Point defects in crystals that contain aluminium: change in volume per atom and distance to the site's neighbours

For 7 point defects in crystals that contain aluminium, we calculated the change in volume per atom and distance to the site's neighbours with PET-MAD-S 1.6, using UPET. The results are collected in the table that follows.

```
crystal   crystal structure                                                                 defect  change in volume (%)  mean distance to neighbours (Å)
AlGa7P8               P-4m2                                                                12.5% C                 -6.01                            2.087
Al2AsP                  R3m                     14.3% Ge, −1.2% biaxial strain in the (0001) plane                  0.35                            2.385
AlIr2Si2              P-3m1                                                               16.7% Cu                  0.57                            2.596
Al3SbAs2               Imm2                                              S-doped, cell of 30 atoms                 -2.31                            2.499
TiTaAl2                Pmmm                                             Hf-doped, cell of 32 atoms                  0.81                            2.888
AlGa2Sb3             C222_1                                                               12.5% Mg                  1.40                            2.747
Al4C3                  C2/m  Zn-doped, +1.2% biaxial strain in the (11-20) plane, cell of 28 atoms                  0.07                            2.110
```

As a rule of thumb, the change in volume per atom follows the distance to the site's neighbours here. A crystal whose distance to the site's neighbours is larger mostly has a change in volume per atom that is larger. The tendency does not hold everywhere. Compared with Al2AsP with 14.3% Ge, S-doped Al3SbAs2 has a larger distance to the site's neighbours (2.499 Å against 2.385 Å) but a smaller change in volume per atom (-2.31 % against 0.35 %). Of all the crystals in the table, Hf-doped TiTaAl2 has the largest distance to the site's neighbours, at 2.888 Å, and AlGa7P8 with 12.5% C has the smallest, at 2.087 Å. The crystals AlGa7P8 with 12.5% C and Zn-doped Al4C3 have nearly the same distance to the site's neighbours, 2.087 Å and 2.110 Å, yet their change in volume per atom differs clearly: -6.01 % against 0.07 %.